The table below lists the band gaps of 11 crystals that contain strontium, calculated with LDA in SIESTA 5.4.2. The structures used here come from an earlier relaxation with PBEsol, not with the method used for these values. The mean atomic mass is given by the formula alone, so it is not a calculated result.

```
crystal                structure  mean atomic mass (u)  band gap (eV)
SrNbAl2O6                    R32                    33           0.00
Sr3Ca3ZnAu2Hg               Amm2                   104           0.00
Sr2TaRuO6                 P4/mmm                    55           0.00
SrCoAsO2                  P4/mmm                    51           0.00
BaSrTa2O6                 P4/mmm                    68           0.00
SrSnO3          cubic perovskite                    51           0.98
Ba2SrZr2Nb2O12              R-3m                    49           2.02
Sr2HfTiO6                   I4/m                    50           2.70
SrO                    rock salt                    52           3.12
Sr2ZrHfO6                 P4/mmm                    54           3.31
SrHfO3                    P4/mbm                    63           3.53
```

On average, the band gap is 3.18 eV for the 3 crystals that contain hafnium and 0.77 eV for the remaining ones. I don't see a clear connection between the band gap and the mean atomic mass in these results.